Minimum direct gap, elastic constant C12 and Poisson's ratio for crystals of space group P4/mmm that contain oxygen

Below are 12 crystals of space group P4/mmm that contain oxygen with their minimum direct gap, elastic constant C12 and Poisson's ratio. All values come from PBEsol calculations run in the unnamed plane-wave code.

```
crystal    minimum direct gap (eV)  C12 (GPa)  Poisson's ratio
Sr2NbAlO6                    1.143       96.3            0.235
RbKNb2O6                     1.534      143.9            0.236
Sr3MgO4                      2.969       62.0            0.236
BaSn2PbO6                    1.876       94.5            0.259
SrTi2PbO6                    2.060      115.2            0.259
Ba2TaInO6                    1.984       93.5            0.261
SrTi2SnO6                    1.606      115.5            0.267
Ca3HgO4                      1.038       75.0            0.280
YBi2ClO4                     1.552       96.1            0.280
Ti2SnPbO6                    1.223      127.3            0.285
Hf2SnPbO6                    1.980       91.3            0.290
Ce3ZrO8                      1.998      187.3            0.321
```

In this set, the Poisson's ratio does not follow the elastic constant C12 in any clear way. Ce3ZrO8 has the highest Poisson's ratio, at 0.321. Sr2NbAlO6 has the lowest, at 0.235.